## Calculated formation energy and lattice parameter a for crystals of space group P-43m that contain arsenic

Calculated values of formation energy and lattice parameter a for 10 crystals of space group P-43m that contain arsenic follow. Method: MACE-MPA-0+D3(BJ), program: MACE 0.3.16. Mean atomic mass needs no calculation. The formula fixes it.

```
crystal      mean atomic mass (u)  formation energy (eV/atom)  a (Å)
Al4AsN3                     28.11                      -0.869  4.654
Al4AsP3                     34.47                      -0.542  5.494
Al4As3P                     45.46                      -0.461  5.608
Al4SbAs3                    56.81                      -0.317  5.768
Ti4Co4SbAs3                 64.48                      -0.775  5.657
Al4Sb3As                    68.52                      -0.149  6.012
Ti4Co4Sb3As                 72.28                      -0.719  5.768
Ga4SbAs3                    78.18                      -0.246  5.784
GaIn3As4                    89.23                      -0.203  6.021
In4As3P                     89.38                      -0.183  6.070
```

Crystals with a larger lattice parameter a mostly have a higher mean atomic mass as well. The trend breaks for Al4SbAs3 and Ti4Co4SbAs3. Although the lattice parameter a of Al4SbAs3 is larger, at 5.768 Å against 5.657 Å, its mean atomic mass of 56.81 u is lower than the 64.48 u of Ti4Co4SbAs3.